## A table of Fermi velocity, density of states near the Fermi level and Grüneisen parameter for crystals that contain gallium

For 6 crystals that contain gallium the table gives Fermi velocity, density of states near the Fermi level and Grüneisen parameter, each value calculated at the r2SCAN level with VASP.

| crystal | structure | mean Fermi velocity (×10⁵ m/s) | DOS within 0.2 eV of the Fermi level (states/eV per atom) | Grüneisen parameter at 300 K |
|---|---|---|---|---|
| Ga2Pd | antifluorite | 11.608 | 0.35 | 1.808 |
| AlGaNi2 | Heusler | 7.433 | 0.41 | 2.111 |
| AlGaCo2 | Heusler | 2.853 | 0.50 | 1.775 |
| VGa | P4/mmm | 4.150 | 0.69 | 1.702 |
| AlGaRu2 | Heusler | 5.229 | 0.80 | 2.013 |
| V2Ga | I4/mmm | 2.894 | 0.85 | 1.445 |

If you run down the column, AlGaNi2 has the largest Grüneisen parameter at 2.111, and V2Ga has the smallest at 1.445. There is a tendency here: where the Fermi velocity is higher, the Grüneisen parameter is usually larger too. Compare Ga2Pd with AlGaNi2. The Fermi velocity is higher for Ga2Pd (11.608 ×10⁵ m/s against 7.433 ×10⁵ m/s), but the Grüneisen parameter of Ga2Pd is smaller (1.808 against 2.111). Averaged over the 3 crystals that contain aluminium, the Grüneisen parameter is 1.966. For the remaining ones it is 1.652.